**Calculated lattice parameter a and formation energy for crystals of space group P3m1 that contain germanium**

The table lists the lattice parameter a and formation energy of 6 crystals of space group P3m1 that contain germanium, calculated with optPBE-vdW in VASP.

\begin{tabular}{lrr}
\hline
crystal & a (Å) & formation energy (eV/atom) \\
\hline
ScGe2BiTe5 & 4.2972 & -0.438 \\
ScGe2SbTe5 & 4.2711 & -0.415 \\
ScInGe2Te5 & 4.2685 & -0.438 \\
SiGe3Sn2 & 4.2632 & 0.090 \\
Ru2SiGe & 4.2546 & -0.311 \\
Ru2SiGe3 & 4.0801 & 0.182 \\
\hline
\end{tabular}

Where the formation energy is higher, the lattice parameter a is usually smaller. Compare ScGe2SbTe5 with ScInGe2Te5: the formation energy is −0.415 eV/atom against −0.438 eV/atom, while the lattice parameter a is 4.2711 Å against 4.2685 Å, so ScGe2SbTe5 has the larger lattice parameter a despite the higher formation energy.

The 3 crystals that contain tellurium have a mean lattice parameter a of 4.2789 Å, the others one of 4.1993 Å. The lattice parameter a ranges from 4.0801 Å for Ru2SiGe3 to 4.2972 Å for ScGe2BiTe5.